Crystals that contain chromium and their calculated elastic constant C12, Young's modulus and formation energy

Calculations with PET-OMat-S in UPET 0.3.1 have given us the elastic constant C12, Young's modulus and formation energy of 18 crystals that contain chromium, which are set out in the table below. The column for mean atomic mass is derived from the formulas alone and required no calculation. Calculations of this kind do not show whether all of these crystals can actually be made, and some of them exist only on paper.

| crystal | structure | C12 (GPa) | Young's modulus (GPa) | mean atomic mass (u) | formation energy (eV/atom) |
|---|---|---|---|---|---|
| ScCr2 | P6_3/mmc | 104 | 84.2 | 49.65 | 0.139 |
| MnCr3GaSn | P4mm | 125 | 147.2 | 66.56 | 0.132 |
| Cr4AlPbC2 | P-6m2 | 72 | 120.7 | 58.27 | 0.048 |
| CrWMoC2 | R3m | 189 | 214.4 | 71.16 | 0.027 |
| MnCrTe2 | P4/mmm | 48 | 68.6 | 90.53 | -0.046 |
| Cr4Sn2CN | P-3m1 | 91 | 130.2 | 58.93 | -0.080 |
| TaCrAl10 | P312 | 46 | 176.6 | 41.90 | -0.129 |
| NbCrW2AsP | P4mm | 147 | 279.7 | 103.08 | -0.134 |
| BaCrSb2 | I4/mmm | 20 | 47.4 | 108.21 | -0.377 |
| CrW3Mo2N6 | R3 | 209 | 534.8 | 73.29 | -0.389 |
| LaMnCrGe2 | I-4m2 | 42 | 128.4 | 78.22 | -0.407 |
| LaLuCrGa6 | F-43m | 35 | 45.7 | 87.13 | -0.424 |
| Zr2CrB2 | P4/mbm | 128 | 277.2 | 51.21 | -0.499 |
| Cr2CdSe4 | spinel | 55 | 63.8 | 76.04 | -0.566 |
| TaCrMo4N6 | P3m1 | 175 | 479.0 | 58.40 | -0.566 |
| Ti2CrB2 | P4/mbm | 115 | 394.3 | 33.87 | -0.660 |
| Cr2CdS4 | spinel | 68 | 65.6 | 49.23 | -0.715 |
| HfTiCrN3 | I4mm | 163 | 327.3 | 53.40 | -1.341 |

Among these crystals, CrW3Mo2N6 has the highest elastic constant C12, at 209 GPa, while BaCrSb2 has the lowest, at 20 GPa. In most cases, the crystals whose Young's modulus is higher are also those whose elastic constant C12 is higher. This tendency does not hold everywhere. TaCrAl10 has a higher Young's modulus than ScCr2 (176.6 GPa against 84.2 GPa), yet its elastic constant C12 of 46 GPa is lower than the 104 GPa of ScCr2. Likewise, LaMnCrGe2 does not follow the pattern when set beside Cr2CdS4. Its Young's modulus is higher (128.4 GPa compared with 65.6 GPa), while its elastic constant C12 is lower (42 GPa compared with 68 GPa). The mean elastic constant C12 of the 3 crystals that contain molybdenum is 191 GPa. The crystals that remain have a mean elastic constant C12 of 84 GPa.